Density and mean nearest-neighbour distance of crystals of space group P3m1

Here are calculated values for 13 crystals of space group P3m1, covering density and mean nearest-neighbour distance, obtained with PBE using GPAW 26.7.0. The mean atomic mass given in the table is derived from the formula alone. With PBE, volumes usually come out slightly larger than measured, so the densities are slightly too low.

| crystal | density (g/cm³) | mean nearest-neighbour distance (Å) | mean atomic mass (u) |
|---|---|---|---|
| ZnPbTe2 | 5.84 | 2.7931 | 131.94 |
| CuAgPtIr | 15.45 | 2.7189 | 139.68 |
| AlCu7Ag8 | 9.03 | 2.6949 | 83.42 |
| NiAg2Pt | 12.51 | 2.6819 | 117.38 |
| ZrWGe | 10.20 | 2.6509 | 115.90 |
| Ge3Sn | 5.20 | 2.5653 | 84.15 |
| ZnHgTeS | 6.30 | 2.4954 | 106.41 |
| Al2InBP4 | 3.17 | 2.2679 | 37.94 |
| CaGaSnH | 4.59 | 2.1869 | 57.38 |
| Ta2VCN2 | 11.98 | 2.1787 | 75.48 |
| Sc2InN3 | 4.55 | 2.1156 | 41.13 |
| VMoC | 7.47 | 2.0592 | 52.97 |
| YAl3N4 | 3.78 | 1.9437 | 28.23 |

There is a general tendency for the mean atomic mass to be higher where the mean nearest-neighbour distance is larger, with some exceptions. The trend breaks for AlCu7Ag8 relative to ZrWGe, where a larger mean nearest-neighbour distance (2.6949 Å rather than 2.6509 Å) comes with a mean atomic mass that is lower, namely 83.42 u rather than 115.90 u. Likewise, the mean nearest-neighbour distance of Al2InBP4 is larger than that of Ta2VCN2 (2.2679 Å compared with 2.1787 Å), although its mean atomic mass (37.94 u) is lower than the 75.48 u found for Ta2VCN2.